# Results for crystals of space group P6/mmm: volume per atom and formation energy

Calculations with PBE in VASP gave the volume per atom and formation energy of the 9 crystals of space group P6/mmm listed here. The mean atomic mass required no calculation. It was determined from the formula of each crystal.

| crystal | volume per atom (Å³) | mean atomic mass (u) | formation energy (eV/atom) |
|---|---|---|---|
| ZrFe6Sn6 | 17.13 | 88 | -0.074 |
| DyNi6Sn6 | 17.02 | 94 | -0.288 |
| LuH2Cl | 15.55 | 53 | -1.063 |
| SmMn6Ge6 | 14.77 | 70 | -0.288 |
| SmMn6Si6 | 13.50 | 50 | -0.424 |
| MgGa6Co6 | 13.43 | 61 | -0.201 |
| TbCo6Si6 | 12.43 | 52 | -0.547 |
| Er3Co11C4 | 11.39 | 67 | -0.163 |
| YCo3B2 | 10.87 | 48 | -0.494 |

The calculated formation energy was highest for ZrFe6Sn6 (-0.074 eV/atom) and lowest for LuH2Cl (-1.063 eV/atom). As a tendency, the mean atomic mass was higher for crystals with a higher formation energy. One exception was Er3Co11C4: its formation energy was higher than that of DyNi6Sn6 (-0.163 eV/atom against -0.288 eV/atom), yet its mean atomic mass was lower (67 u against 94 u). SmMn6Si6 also departed from the tendency when compared with LuH2Cl. Its formation energy was higher (-0.424 eV/atom against -1.063 eV/atom), but its mean atomic mass was lower (50 u against 53 u).